**Values of substitution energy, change in volume per atom, distance to the site's neighbours and density of states near the Fermi level for point defects in crystals that contain tantalum**

This table lists the substitution energy, change in volume per atom, distance to the site's neighbours and density of states near the Fermi level of 8 point defects in crystals that contain tantalum, calculated with PBEsol in the unnamed code.

| crystal | crystal structure | defect | substitution energy (eV) | change in volume (%) | mean distance to neighbours (Å) | DOS within 0.4 eV of the Fermi level (states/eV per atom) |
|---|---|---|---|---|---|---|
| HfTaCN | Cm | Bi-doped, cell of 24 atoms | 7.60 | 3.3 | 2.42 | 0.29 |
| TaC | rock salt | Ge-doped, cell of 54 atoms | 4.10 | 2.1 | 2.43 | 0.31 |
| TaW2C | R-3m | Bi-doped, cell of 28 atoms | 1.63 | 0.8 | 3.00 | 0.53 |
| Ta5Si3 | I4/mcm | Ga-doped, cell of 32 atoms | 0.60 | 0.4 | 2.78 | 0.32 |
| Ta6AlSiC4 | P-6m2 | O-doped, cell of 48 atoms | -1.21 | 0.1 | 2.28 | 0.35 |
| Ta2RuW | P4/mmm | Ti-doped, cell of 32 atoms | -0.40 | -0.4 | 2.74 | 0.53 |
| TaNbC2 | Pmma | W-doped, cell of 32 atoms | 1.12 | -0.5 | 2.18 | 0.41 |
| TaWSi4 | Cmmm | V-doped, cell of 36 atoms | -0.05 | -1.0 | 2.59 | 0.26 |

In most cases, the crystals with a larger change in volume per atom also show a higher substitution energy. Compare O-doped Ta6AlSiC4 with W-doped TaNbC2. Although the change in volume per atom of O-doped Ta6AlSiC4 is larger (0.1 % against -0.5 %), its substitution energy is lower, at -1.21 eV against 1.12 eV. Bi-doped HfTaCN comes out on top for substitution energy with 7.60 eV, while O-doped Ta6AlSiC4 sits at the bottom with -1.21 eV.

Each defect is neutral, and its energy assumes atoms are exchanged with the pure elements.